**Defect formation energy, gap between filled and empty levels and maximum shift of a host atom of point defects in crystals that contain tin**

Values of defect formation energy, gap between filled and empty levels and maximum shift of a host atom were computed with r2SCAN in the unnamed code for 12 point defects in crystals that contain tin. They are listed below.

\begin{tabular}{lrrrrr}
\hline
crystal & crystal structure & defect & defect formation energy (eV) & gap between filled and empty levels (eV) & max. shift of a host atom (Å) \\
\hline
Si8Ge3Sn & Cm & O interstitial, cell of 25 atoms & -2.65 & 0.3 & 0.38 \\
Rb2SnO2 & P2\_12\_12\_1 & Rb vacancy (4-fold site), cell of 39 atoms & 2.76 & 0.0 & 0.42 \\
SiSn3C4 & P-43m & O interstitial, cell of 33 atoms & -0.73 & 1.5 & 0.62 \\
HfSn3O8 & C222 & Sn vacancy (site 2 of 2), cell of 35 atoms & 12.58 & 0.7 & 0.40 \\
HfSn3SeS7 & R3m & Sn interstitial, cell of 25 atoms & 0.11 & 0.0 & 0.28 \\
HfZn2SnO6 & R3 & Hf vacancy, cell of 39 atoms & 17.09 & 0.0 & 0.49 \\
CdCu2SnS4 & I-42m & Cd-on-S antisite, cell of 32 atoms & 2.57 & 0.0 & 0.61 \\
Rb2SnBr3Cl3 & Fmm2 & Sn vacancy, cell of 35 atoms & 5.88 & 1.4 & 2.02 \\
Si3Ge6SnPb2 & P31m & Pb-on-Si antisite (next to 3 Ge and 1 Pb), cell of 36 atoms & 0.04 & 0.0 & 0.25 \\
MgSnO2 & P2\_1/m & Sn vacancy, cell of 31 atoms & 3.78 & 0.8 & 0.63 \\
Si11Sn & R3 & Si vacancy (site 7 of 7), cell of 23 atoms & 3.99 & 0.0 & 0.13 \\
SiGe2Sn3N8 & Pm & Sn vacancy (site 1 of 3), cell of 27 atoms & 7.84 & 0.6 & 0.40 \\
\hline
\end{tabular}

The values show no clear connection between defect formation energy and maximum shift of a host atom. The defect formation energy is highest for the Hf vacancy in HfZn2SnO6 (17.09 eV) and lowest for the O interstitial in Si8Ge3Sn (−2.65 eV). Averaged over the 3 crystals that contain hafnium, the defect formation energy is 9.93 eV, compared with 2.61 eV for the remaining crystals.